A survey of surface energy and mean nearest-neighbour distance in films that contain nitrogen

The table below lists the calculated surface energy and mean nearest-neighbour distance of 16 films that contain nitrogen, obtained with SevenNet-0 in SevenNet 0.13.0.

| crystal | crystal structure | film | surface energy (J/m²) | mean nearest-neighbour distance (Å) |
|---|---|---|---|---|
| YInN2(110) | P4/mmm | 4.8 Å | 0.78 | 2.350 |
| ZrN(001) | rock salt | 13.7 Å | 1.06 | 2.219 |
| Ca2NF(11-20) | R-3m | 3.5 Å | 0.76 | 2.209 |
| NbN(11-20) | WC type | 10.3 Å | 2.09 | 2.165 |
| HfTiN2(001) | Pmmn | 12.5 Å | 2.45 | 2.143 |
| HfN(110) | rock salt | 6.4 Å | 2.04 | 2.131 |
| Nb2CN(100) | Imm2 | 6.0 Å | 1.98 | 2.128 |
| ZrTiNbN3(010) | Imm2 | 8.8 Å | 0.99 | 2.114 |
| NbMoCN(11-20) | P3m1 | 5.9 Å | 1.64 | 2.092 |
| HfTi2N2O(110) | I4mm | 8.6 Å | 1.17 | 2.057 |
| CdSiSbN(11-20) | P3m1 | 9.8 Å | 0.28 | 2.031 |
| NbVCN(11-20) | P3m1 | 8.7 Å | 1.99 | 2.024 |
| TaVN2(11-20) | P-6m2 | 5.7 Å | 1.71 | 1.972 |
| AlN(110) | zinc blende | 7.7 Å | 2.16 | 1.854 |
| AlBN2(11-20) | P3m1 | 7.1 Å | 1.00 | 1.596 |
| AlB2N3(100) | I-4m2 | 8.1 Å | 1.56 | 1.586 |

Within this table, the surface energy and the mean nearest-neighbour distance show no clear relation to each other.